Point defects in crystals that contain lanthanum: calculated maximum gap near the Fermi level and maximum atomic spin moment

The following table reports calculated values of the maximum gap near the Fermi level and maximum atomic spin moment for 9 point defects in crystals that contain lanthanum, obtained at the LDA level in CP2K. Structural relaxation preceded the calculations and was performed with PBEsol.

```
crystal    crystal structure                            defect  max. gap near the Fermi level (eV)  max. spin moment of an atom (μB)
La2AlFeO6                R-3      Al vacancy, cell of 39 atoms                                 0.4                               4.1
La3FeO6               Cmc2_1                           8.33% N                                 0.5                               3.9
La3YO6                  P3m1        As-doped, cell of 30 atoms                                 2.2                               0.6
LaCO                    C2/m         B-doped, cell of 24 atoms                                 1.8                               0.5
La2Ti2O7              Cmc2_1        In-doped, cell of 44 atoms                                 2.5                               0.5
La2SO2                 P-3m1  H interstitial, cell of 31 atoms                                 2.1                               0.4
LaAlO3                  R-3c        Pb-doped, cell of 40 atoms                                 3.9                               0.2
LaYAl2O6                 R32        Hg-doped, cell of 40 atoms                                 3.7                               0.2
La2O3                  P-3m1        Cd-doped, cell of 45 atoms                                 3.5                               0.2
```

On the whole, the maximum atomic spin moment and the maximum gap near the Fermi level move in opposite directions: where the maximum atomic spin moment is larger, the maximum gap near the Fermi level is usually smaller. A counterexample is provided by As-doped La3YO6, whose maximum atomic spin moment is larger than that of B-doped LaCO (0.6 μB against 0.5 μB) while its maximum gap near the Fermi level is larger (2.2 eV against 1.8 eV). The maximum gap near the Fermi level spans the range from 0.4 eV for the Al vacancy in La2AlFeO6 to 3.9 eV for Pb-doped LaAlO3.